## Volume per atom and density across crystals that contain oxygen

This table lists the volume per atom and density of 7 crystals that contain oxygen. We calculate all values with revPBE in GPAW.

```
crystal,structure,volume per atom (Å³),density (g/cm³)
ZrO2,fluorite,11.22,6.08
SnO2,Fd-3m,29.67,2.81
SnO2,P4_2/nmc,12.08,6.90
NaNbO3,Amm2,13.01,4.18
ReO3,ReO3 type,13.57,7.17
Ga2O3,R-3c,10.42,5.97
MgO,rock salt,9.85,3.40
```

- The density varies without any clear dependence on the volume per atom.
- Each density follows from two numbers: the mean atomic mass in u and the volume per atom in Å³. Their ratio, multiplied by 1.6605, gives g/cm³.
- SnO2 (Fd-3m) has the largest volume per atom in the table, at 29.67 Å³, and MgO has the smallest, at 9.85 Å³.